Crystals of space group I4mm: volume per atom and birefringence

The table lists volume per atom and birefringence for 11 crystals of space group I4mm. We compute every value with PBE, running VASP.

| crystal | volume per atom (Å³) | birefringence, extraordinary less ordinary index |
|---|---|---|
| CaTi2PbO6 | 13.4 | -0.1135 |
| BaTi2PbO6 | 14.2 | -0.1316 |
| ZrTiPb2O6 | 14.1 | -0.0714 |
| SrTi2PbO6 | 12.9 | -0.1491 |
| MgTi2PbO6 | 13.7 | -0.0381 |
| BaSr3Cl4F4 | 21.4 | -0.0162 |
| Sr4H4BrCl3 | 20.6 | -0.0042 |
| Sr4H4Br3Cl | 21.8 | -0.0010 |
| BaSrZr2O6 | 14.9 | -0.0053 |
| HfTiPb2O6 | 13.7 | -0.0667 |
| La3LuCl4O4 | 19.2 | -0.0682 |

- When the volume per atom goes up, the birefringence mostly goes up with it.
- Take BaTi2PbO6 and MgTi2PbO6. The volume per atom of BaTi2PbO6 is larger, 14.2 Å³ against 13.7 Å³, but its birefringence, -0.1316, is lower than that of MgTi2PbO6, -0.0381.
- Look at MgTi2PbO6 -0.0381, CaTi2PbO6 -0.1135, SrTi2PbO6 -0.1491, BaTi2PbO6 -0.1316. Only one element changes, down a group, yet the birefringence doesn't keep going the same way.